### Tabulated linear thermal expansion coefficient at 300 K, elastic constant C44 and Debye temperature for crystals that contain indium

The linear thermal expansion coefficient at 300 K, elastic constant C44 and Debye temperature of 9 crystals that contain indium were calculated with PET-OMAD-S by means of UPET 0.3.1. The values are reported in the table below.

| crystal | structure | linear thermal expansion at 300 K (×10⁻⁶/K) | C44 (GPa) | elastic Debye temperature (K) |
|---|---|---|---|---|
| Al2InAsP2 | P3m1 | 3 | 30 | 354 |
| GaIn2N3 | I-4m2 | 4 | 85 | 418 |
| GaInP2 | P3m1 | 4 | 30 | 325 |
| Sc3InN | Pm-3m | 9 | 81 | 507 |
| Sc3InN4 | Pm-3m | 9 | 144 | 727 |
| Sc3InO | Pm-3m | 11 | 63 | 438 |
| LiIn2Ir | Heusler | 14 | 70 | 247 |
| InNiSb | half-Heusler | 15 | 22 | 230 |
| InTe | rock salt | 24 | 13 | 170 |

A tendency is seen for the Debye temperature to increase with the elastic constant C44: crystals with a higher elastic constant C44 mostly show a higher Debye temperature. Comparison of LiIn2Ir with Al2InAsP2 shows a departure from this pattern. The elastic constant C44 of LiIn2Ir is higher (70 GPa compared with 30 GPa), whereas its Debye temperature is lower (247 K compared with 354 K). The values of the elastic constant C44 extend from 13 GPa, obtained for InTe, up to 144 GPa, obtained for Sc3InN4. The mean elastic constant C44 is 103 GPa among the 3 crystals that contain nitrogen and 38 GPa among the remaining ones.